Computed shear modulus, elastic constant C12, minimum optical phonon frequency and lattice parameter a for crystals of space group Pm-3m that contain germanium

For 7 crystals of space group Pm-3m that contain germanium, the shear modulus, elastic constant C12, minimum optical phonon frequency and lattice parameter a given in the table were obtained from PET-OMat-S calculations performed with UPET.

| crystal | shear modulus (GPa) | C12 (GPa) | min. optical phonon at Γ (cm⁻¹) | a (Å) |
|---|---|---|---|---|
| Fe3GeC | 113 | 102.16 | 91 | 3.7233 |
| Sc3GeSn | 37 | 5.38 | 48 | 5.0231 |
| Sc3AlGe | 38 | 7.00 | -32 | 5.0260 |
| Gd3AlGe | 55 | -2.35 | 84 | 5.4152 |
| Ge4SeS3 | 33 | 10.27 | -135 | 5.5057 |
| Ca3GeAs | 20 | 8.75 | -40 | 5.5073 |
| La3AlGe | 24 | 1.29 | -67 | 5.7252 |

Across the table, the shear modulus generally follows the minimum optical phonon frequency: where the minimum optical phonon frequency is higher, the shear modulus is usually higher too. For Ca3GeAs and Ge4SeS3 the tendency does not hold. With -40 cm⁻¹, the minimum optical phonon frequency of Ca3GeAs is higher than the -135 cm⁻¹ of Ge4SeS3, yet its shear modulus, 20 GPa, is lower than 33 GPa. Among the crystals in the table, Fe3GeC has the highest minimum optical phonon frequency (91 cm⁻¹), whereas Ge4SeS3 has the lowest (-135 cm⁻¹). The table gives phonon frequencies, and any entry with a negative sign should be read as an imaginary frequency. Such a frequency shows that the structure, as given, is not stable.